Here are minimum direct gap and density for 14 crystals that contain oxygen. The calculations used PBEsol and were carried out in VASP. The column of mean atomic mass comes from the chemical formula alone.

| crystal | structure | minimum direct gap (eV) | mean atomic mass (u) | density (g/cm³) |
|---|---|---|---|---|
| LuPO4 | P6_422 | 5.33 | 45.0 | 5.5 |
| Sr3Ta2O8 | R-3m | 4.12 | 57.9 | 6.2 |
| Mg5ZnO6 | Cmmm | 3.80 | 23.6 | 4.2 |
| ZrHf3O8 | Immm | 3.74 | 62.9 | 8.4 |
| Mg4ScAlO7 | P6_3/mmc | 3.40 | 21.6 | 3.2 |
| Si2SnCO8 | Immm | 2.72 | 26.2 | 4.9 |
| Bi2TeO6 | R-3 | 2.70 | 71.3 | 7.6 |
| CaLiSnHO4 | P2_1 | 2.70 | 28.8 | 3.9 |
| ZrSnPb2O6 | Fm-3m | 2.49 | 72.0 | 8.6 |
| Mg2GeSnO6 | C2/m | 2.32 | 33.6 | 5.6 |
| ScAgSeO | I4_1md | 1.82 | 61.9 | 6.1 |
| RbScO2 | P6_3/mmc | 1.09 | 40.6 | 4.1 |
| HfMoN2O2 | C2/m | 1.04 | 55.7 | 6.8 |
| TaNbGeO6 | P4_2nm | 0.83 | 49.2 | 6.7 |

The density ranges from 3.2 g/cm³ for Mg4ScAlO7 to 8.6 g/cm³ for ZrSnPb2O6. A higher density tends to go with a higher mean atomic mass. Compare Mg5ZnO6 with CaLiSnHO4. The density of Mg5ZnO6, 4.2 g/cm³, is higher than the 3.9 g/cm³ of CaLiSnHO4. The mean atomic mass of Mg5ZnO6, 23.6 u, is lower than the 28.8 u of CaLiSnHO4. This goes against the tendency. Density equals mean atomic mass over volume per atom. The atoms of CaLiSnHO4 are heavier than those of Mg5ZnO6. They also take up more room, at 12.3 Å³ against 9.4 Å³. The volume wins, so CaLiSnHO4 is the less dense crystal. The 3 crystals that contain magnesium have a mean density of 4.3 g/cm³. The others have a mean of 6.3 g/cm³.